Calculated Debye temperature, minimum optical phonon frequency, shear modulus and elastic constant C11 of crystals that contain nitrogen

Here we compare 8 crystals that contain nitrogen. For each one the table gives the Debye temperature, minimum optical phonon frequency, shear modulus and elastic constant C11. The values come from MACE-MPA-0 calculations in MACE 0.3.16.

| crystal | elastic Debye temperature (K) | min. optical phonon at Γ (cm⁻¹) | shear modulus (GPa) | C11 (GPa) |
|---|---|---|---|---|
| Sc3InN4 (Pm-3m) | 741 | 160.4 | 141.60 | 361.51 |
| YScIn2N4 (R-3m) | 473 | 67.4 | 75.56 | 284.70 |
| ZrTi4N5 (I4/m) | 745 | 161.1 | 136.80 | 466.58 |
| W3Mo5N8 (P-6m2) | 662 | 56.8 | 219.23 | 723.53 |
| Zr2Hf3N5 (R-3m) | 501 | 70.6 | 130.46 | 434.89 |
| TaNb2CN2 (P3m1) | 531 | 111.8 | 127.45 | 550.45 |
| GaAlN2 (P3m1) | 705 | 173.3 | 105.44 | 322.18 |
| InN (wurtzite) | 369 | 91.1 | 52.08 | 189.41 |

Crystals with a higher shear modulus mostly have a higher elastic constant C11 as well. TaNb2CN2 has a shear modulus of 127.45 GPa and an elastic constant C11 of 550.45 GPa. Sc3InN4 has a higher shear modulus, 141.60 GPa. Its elastic constant C11, 361.51 GPa, is nonetheless lower. This pair goes against the trend. The shear modulus of W3Mo5N8 is 219.23 GPa. This is the highest value here. The lowest value belongs to InN, at 52.08 GPa. Group the crystals. Those that contain indium (3 of them) average 89.75 GPa in shear modulus. The remaining ones average 143.88 GPa.